### Density and band gap of crystals that contain nitrogen

Below are density and band gap of 18 crystals that contain nitrogen. All values were calculated with GFN1-xTB in tblite.

| crystal | density (g/cm³) | band gap (eV) |
|---|---|---|
| AlB3P2N2 (P2_1/m) | 2.4 | 0.40 |
| B8AsN7 (Fmm2) | 2.7 | 1.09 |
| AlB4P4N (R3m) | 2.9 | 1.16 |
| B6P5N (P31m) | 3.0 | 2.44 |
| B6AsN5 (Amm2) | 3.0 | 0.00 |
| InB6N7 (Fmm2) | 3.2 | 2.10 |
| Si5CN8 (I-4) | 3.3 | 2.91 |
| AlB3N4 (P-4m2) | 3.3 | 2.18 |
| B6SbN5 (P-62m) | 3.5 | 0.27 |
| B7SbN8 (Cmm2) | 3.7 | 0.00 |
| B6AsN5 (P31m) | 4.1 | 4.61 |
| B8As3PN4 (R3m) | 4.3 | 0.29 |
| B3AsN2 (Imm2) | 4.6 | 3.03 |
| Si5SnN8 (F-43m) | 4.7 | 3.01 |
| Si2SnN4 (Pm) | 4.7 | 1.48 |
| ZrSi4GeN8 (F-43m) | 4.7 | 1.96 |
| B5SbN6 (P3m1) | 4.9 | 0.00 |
| GaB3As2N2 (R3m) | 5.2 | 0.00 |

The band gap does not follow the density in any clear way here. 3 crystals here contain aluminium. Their density averages 2.9 g/cm³, against 4.0 g/cm³ for the others. Density ranges from 2.4 g/cm³ for AlB3P2N2 to 5.2 g/cm³ for GaB3As2N2.